## Crystals of space group R-3c that contain oxygen: minimum optical phonon frequency and static permittivity

The minimum optical phonon frequency and static permittivity given here for 8 crystals of space group R-3c that contain oxygen are calculated values, obtained with PBE in VASP.

```
crystal  min. optical phonon at Γ (cm⁻¹)  static relative permittivity
LaAlO3                                27                          29.4
Mg4PdO6                             −105                          19.8
Ca4PdO6                              104                          18.9
Sr4PdO6                               77                          17.1
Y2O3                                 143                          16.8
ScBO3                                183                          15.1
GaBO3                                206                          11.1
InBO3                                148                          10.2
```

Among the crystals listed, GaBO3 has the highest minimum optical phonon frequency, at 206 cm⁻¹, and Mg4PdO6 the lowest, at −105 cm⁻¹. A higher minimum optical phonon frequency is in general accompanied by a lower static permittivity. An exception is formed by LaAlO3 and Mg4PdO6: LaAlO3 has the higher minimum optical phonon frequency (27 cm⁻¹ against −105 cm⁻¹), yet its static permittivity is higher (29.4 against 19.8). A negative entry in the table of phonon frequencies is to be read as an imaginary frequency. Such a frequency indicates that the structure, in this form, is not stable.